# Maximum zone-centre phonon frequency without LO shift, minimum direct gap and volume per atom, calculated for crystals of space group P4/mmm

The table lists the maximum zone-centre phonon frequency without LO shift, minimum direct gap and volume per atom of 11 crystals of space group P4/mmm, calculated with PBE in CP2K.

```
crystal    max. phonon at Γ, no LO shift (cm⁻¹)  minimum direct gap (eV)  volume per atom (Å³)
TiPbSO2                                     391                      0.2                  15.8
YAlN2                                       599                      0.3                  12.3
BaSrO2                                      293                      2.4                  20.3
CaZrSeO2                                    415                      2.5                  18.9
Ca3BN3                                     1672                      0.5                  14.9
K5ICl4                                      185                      3.8                  35.2
SrZrTeO2                                    331                      1.9                  21.8
K2PtBr4                                     222                      1.3                  36.2
BaPbO2                                      274                      0.7                  20.5
Cs5ICl4                                     143                      4.1                  46.2
Ca2ZrSnO6                                   779                      2.7                  14.0
```

The highest maximum zone-centre phonon frequency without LO shift belongs to Ca3BN3 and the lowest maximum zone-centre phonon frequency without LO shift to Cs5ICl4. As a tendency, a higher maximum zone-centre phonon frequency without LO shift goes with a smaller volume per atom. For Ca3BN3 and YAlN2 the order is different: Ca3BN3 has the higher maximum zone-centre phonon frequency without LO shift (1672 cm⁻¹ versus 599 cm⁻¹), while its volume per atom (14.9 Å³) is larger than that of YAlN2 (12.3 Å³). The 3 crystals that contain calcium have a mean maximum zone-centre phonon frequency without LO shift of 955 cm⁻¹, against 305 cm⁻¹ for the others.